## Computed shear modulus, minimum optical phonon frequency and volume per atom of selected crystals of four elements

For 20 crystals of four elements, the shear modulus, minimum optical phonon frequency and volume per atom were calculated with SevenNet-0, using SevenNet, and are listed in the table.

```
crystal       structure  shear modulus (GPa)  min. optical phonon at Γ (cm⁻¹)  volume per atom (Å³)
Ga3In3SbAs5          Pm                 19.0                            42.25                  27.7
ScGaInAs3          P3m1                 16.0                            42.94                  27.4
KIn2AgSe2         P-3m1                  9.6                            42.07                  27.3
AlGaCu2Se4        P-3m1                 17.6                            20.19                  23.1
Bi4PIO4            C2/m                 28.8                           -43.97                  19.8
Cu3Ag3Au2Sn4       P2/m                  8.4                           -48.90                  19.3
CsLuC2O6           C2/c                 13.6                            18.42                  16.0
TiSiN2O              Cc                 40.2                           130.76                  14.5
BaNaNb2O6        P4/mmm                 83.7                            58.53                  13.6
RbLiTa2O6          Pmm2                 75.7                            70.92                  13.2
NiCu5AgPt          Pmm2                 42.4                            81.38                  12.9
CoNiSiGe         P2_1/m                 32.6                            98.05                  12.6
Zr2SiSnO8         I-4m2                 60.0                            66.67                  12.5
Zn2CuGeO4           R3m                 19.5                            59.66                  12.5
Zr2HfCN2          P-3m1                110.7                            88.61                  12.4
Mn6GaCdC2        P4/mmm                 37.2                            59.89                  11.8
ZnBe3SeO3            Pm                 34.3                            80.18                  11.5
MnFeCo3Ni3         R-3m                 46.5                           111.55                  11.1
MnCoNi5Cu          Pmmm                 50.5                            94.78                  11.1
Ta3Cr2WC6            P3                 36.2                            50.01                  11.0
```

On the whole, the minimum optical phonon frequency and the shear modulus rise together: a higher minimum optical phonon frequency mostly goes with a higher shear modulus. Compare CoNiSiGe with BaNaNb2O6: the minimum optical phonon frequency is 98.05 cm⁻¹ for CoNiSiGe and 58.53 cm⁻¹ for BaNaNb2O6, so CoNiSiGe has the higher minimum optical phonon frequency. Its shear modulus, however, is lower, 32.6 GPa against 83.7 GPa. The highest shear modulus in the table belongs to Zr2HfCN2, at 110.7 GPa, and the lowest to Cu3Ag3Au2Sn4, at 8.4 GPa. The mean shear modulus is 14.9 GPa among the 3 crystals that contain indium and 43.4 GPa among those that do not. The minimum optical phonon frequency of BaNaNb2O6, 58.53 cm⁻¹, is close to the 59.66 cm⁻¹ of Zn2CuGeO4. Their values of the shear modulus are well apart, 83.7 GPa and 19.5 GPa. The phonon frequencies below follow the usual convention, in which an imaginary frequency is written as a negative number. Any such value means the structure is not stable in this form.